Calculated band gap and electron affinity of films with (11-20) faces

Below are 17 films with (11-20) faces. The band gap and electron affinity shown for them are HSEsol results from VASP. The structures were relaxed beforehand. That was done with PBEsol.

| crystal | crystal structure | film | band gap (eV) | electron affinity (eV) |
|---|---|---|---|---|
| CrCuS2(11-20) | R3m | 6.9 Å | 0.8 | 4.95 |
| GaInSb2(11-20) | P3m1 | 6.7 Å | 1.0 | 4.35 |
| GaInBP3(11-20) | P3m1 | 7.5 Å | 1.5 | 4.02 |
| VInC2(11-20) | R3m | 8.5 Å | 0.8 | 3.67 |
| Al2SbP(11-20) | P3m1 | 4.1 Å | 2.3 | 3.64 |
| Al4SbAs2P(11-20) | R3m | 4.1 Å | 2.5 | 3.57 |
| ZnHgSeS(11-20) | P3m1 | 4.0 Å | 3.1 | 3.53 |
| AlInSbAs(11-20) | R3m | 4.3 Å | 2.1 | 3.53 |
| ScCuS2(11-20) | P3m1 | 3.7 Å | 2.8 | 3.33 |
| Ge(11-20) | P6_3/mmc | 10.0 Å, H-capped | 1.7 | 3.20 |
| MgZnTe2(11-20) | R3m | 8.8 Å | 2.9 | 3.20 |
| SiGeSn2(11-20) | R3m | 4.3 Å, H-capped | 2.4 | 2.99 |
| Zn2TeSe(11-20) | P3m1 | 4.1 Å | 3.6 | 2.79 |
| MgZnNF(11-20) | P-6m2 | 3.5 Å | 3.5 | 2.53 |
| KBrO3(11-20) | R3m | 11.8 Å | 5.5 | 2.13 |
| SiC(11-20) | wurtzite | 10.8 Å, H-capped | 3.6 | 2.05 |
| YAlN2(11-20) | P3m1 | 6.9 Å | 2.6 | 1.71 |

Now split the table. 4 crystals contain indium. Their mean band gap is 1.4 eV. The others average 2.9 eV. Put the band gap next to the electron affinity. Where the band gap is larger, the electron affinity is mostly smaller. ZnHgSeS(11-20) and SiGeSn2(11-20) break the pattern. The band gap of ZnHgSeS(11-20) is larger: 3.1 eV against 2.4 eV. But its electron affinity is larger: 3.53 eV against 2.99 eV.